**Point defects in crystals that contain iron, calculated maximum atomic spin moment, density of states near the Fermi level and distance to the site's neighbours**

Listed below are 13 point defects in crystals that contain iron with their maximum atomic spin moment, density of states near the Fermi level and distance to the site's neighbours, as computed with r2SCAN in the unnamed plane-wave code.

```
crystal	crystal structure	defect	max. spin moment of an atom (μB)	DOS within 0.4 eV of the Fermi level (states/eV per atom)	mean distance to neighbours (Å)
FeNi4Pd2Pt	P4mm	Al-doped, cell of 32 atoms	3.28	0.843	2.609
FeCo6Pt7	P4/mmm	14.3% Pb	3.32	0.805	2.894
AlFe3	Fm-3m	Ru-doped, cell of 32 atoms	2.70	0.764	2.561
GaFe3	Fm-3m	Co-doped, cell of 32 atoms	2.75	0.743	2.480
Fe11Si5	Pm-3m	20% Sb	2.87	0.625	2.610
Fe	bcc	12.5% Pd	2.96	0.607	2.517
Fe5SiB2	I4/mcm	Al-doped, cell of 32 atoms	2.62	0.536	2.324
FeGe2	I4/mcm	Ni-doped, cell of 24 atoms	2.06	0.422	2.543
FeCo	CsCl type	3.7% Sc	3.09	0.417	2.553
NaFe4Sb12	Im-3	25% Ni	0.66	0.314	2.586
Fe2O3	R-3c	4.17% F	4.06	0.286	2.181
NaFeO2	R-3m	As-doped, cell of 28 atoms	3.88	0.190	2.326
BaFeO3	P6_3/mmc	Mn-doped, cell of 30 atoms	3.84	0.171	1.915
```

Crystals with a larger distance to the site's neighbours generally have a higher density of states near the Fermi level as well. Although NaFe4Sb12 with 25% Ni has a larger distance to the site's neighbours than Co-doped GaFe3 (2.586 Å and 2.480 Å), its density of states near the Fermi level of 0.314 states/eV per atom is lower than the 0.743 states/eV per atom of Co-doped GaFe3.